Point defects in crystals that contain mercury and their calculated change in volume per atom and distance to the site's neighbours

The change in volume per atom and distance to the site's neighbours of 10 point defects in crystals that contain mercury are listed in the table below. All values were calculated at the PBEsol level with VASP.

| crystal | crystal structure | defect | change in volume (%) | mean distance to neighbours (Å) |
|---|---|---|---|---|
| HgGeN2 | P3m1 | 11.1% Li | -2.4 | 2.06 |
| Cd2Hg4Te3S3 | P3m1 | 8.33% Ga | -0.5 | 2.37 |
| Hg2TeS | R3m | As-doped, cell of 28 atoms | -1.9 | 2.55 |
| Cd2HgTe2S | P3m1 | As-doped, cell of 24 atoms | -2.4 | 2.56 |
| ZnHgSeS | P3m1 | Sb-doped, cell of 36 atoms | 1.0 | 2.60 |
| HgZnTe2 | P3m1 | Sb-doped, cell of 36 atoms | -0.7 | 2.61 |
| Zn3Hg3TeSe5 | P3m1 | 20% Bi | 3.0 | 2.87 |
| HgCdSe2 | Pmn2_1 | 25% Bi | 3.5 | 2.88 |
| CsHgSb | P6_3/mmc | Te-doped, cell of 24 atoms | 0.5 | 2.97 |
| Na6HgSb | P-6m2 | In-doped, cell of 48 atoms | 0.3 | 3.39 |

On the whole, crystals with a larger change in volume per atom are found to have a larger distance to the site's neighbours. This tendency does not hold for Zn3Hg3TeSe5 with 20% Bi and In-doped Na6HgSb. Although Zn3Hg3TeSe5 with 20% Bi has the larger change in volume per atom of the two (3.0 % against 0.3 %), its distance to the site's neighbours, 2.87 Å, is smaller than that of In-doped Na6HgSb, 3.39 Å. Of all entries, In-doped Na6HgSb shows the largest distance to the site's neighbours (3.39 Å) and HgGeN2 with 11.1% Li the smallest (2.06 Å).